The table below lists density and volume per atom for 9 crystals of space group R-3m that contain selenium, calculated with rev-vdW-DF2 in CP2K 2026.2. Mean atomic masses follow from the formulas alone and are not part of the computed results.

| crystal | density (g/cm³) | mean atomic mass (u) | volume per atom (Å³) |
|---|---|---|---|
| Cd2SeS | 6.264 | 84 | 22.26 |
| NbSe2 | 6.162 | 84 | 22.53 |
| Ge8Te4SeS3 | 5.397 | 79 | 24.36 |
| Sn2SeS | 5.348 | 87 | 27.05 |
| Sb2Se3 | 5.740 | 96 | 27.79 |
| TlSbSe2 | 6.885 | 121 | 29.19 |
| Sn8Te4SeS3 | 5.715 | 102 | 29.70 |
| Pb8Te4SeS3 | 7.601 | 146 | 31.99 |
| RbTe2Se6 | 4.217 | 90 | 35.64 |

The data show that a larger volume per atom is usually found alongside a higher mean atomic mass. One departure from this concerns TlSbSe2 and RbTe2Se6. Although the mean atomic mass of TlSbSe2 is higher, at 121 u against 90 u, its volume per atom is smaller, at 29.19 Å³ against 35.64 Å³. Of all entries, RbTe2Se6 has the largest volume per atom (35.64 Å³) and Cd2SeS the smallest (22.26 Å³).